**Computed band gap, electron affinity and ionisation energy for films that contain aluminium**

For 14 films that contain aluminium, the band gap, electron affinity and ionisation energy were calculated with PBE+D3(BJ) in SIESTA and are given in the table. Structure relaxation had been done separately with PBE.

| crystal | crystal structure | film | band gap (eV) | electron affinity (eV) | ionisation energy (eV) |
|---|---|---|---|---|---|
| GaAlSb2(010) | Pmc2_1 | 22.7 Å | 0.64 | 3.82 | 4.46 |
| AlGa2Sb2As(010) | Imm2 | 8.6 Å | 0.82 | 3.74 | 4.56 |
| Al4C3(11-20) | R-3m | 8.4 Å | 0.94 | 3.71 | 4.65 |
| Al2Ga3As5(11-20) | R3m | 8.1 Å | 1.14 | 3.87 | 5.02 |
| AlIn4As3P2(11-20) | R3m | 6.4 Å | 0.66 | 4.38 | 5.04 |
| Al4SbAsP2(010) | Cm | 6.1 Å | 0.16 | 4.90 | 5.07 |
| InAlN2(100) | Pna2_1 | 14.4 Å | 0.99 | 4.14 | 5.12 |
| AlGa2As2P(11-20) | P3m1 | 6.0 Å | 0.43 | 4.77 | 5.19 |
| AlGa2B2P5(11-20) | R3m | 7.2 Å | 0.96 | 4.29 | 5.25 |
| Al3BP4(010) | Cm | 9.3 Å | 1.49 | 3.87 | 5.36 |
| Al2Ga3As4P(11-20) | R3m | 4.0 Å | 1.87 | 3.51 | 5.38 |
| AlN(10-10) | wurtzite | 8.1 Å | 2.58 | 2.99 | 5.57 |
| AlGaPN(11-20) | R3m | 3.5 Å | 2.51 | 3.22 | 5.73 |
| MgAlInO4(11-20) | R3m | 6.6 Å | 1.79 | 3.96 | 5.74 |

The band gap and the ionisation energy tend to rise together across the table. AlGa2Sb2As(010) and Al4SbAsP2(010) are one exception to this tendency: AlGa2Sb2As(010) has the larger band gap (0.82 eV against 0.16 eV), yet its ionisation energy is lower (4.56 eV against 5.07 eV). Crystals that contain nitrogen, 3 in number, have a mean band gap of 2.03 eV, while the rest average 0.99 eV.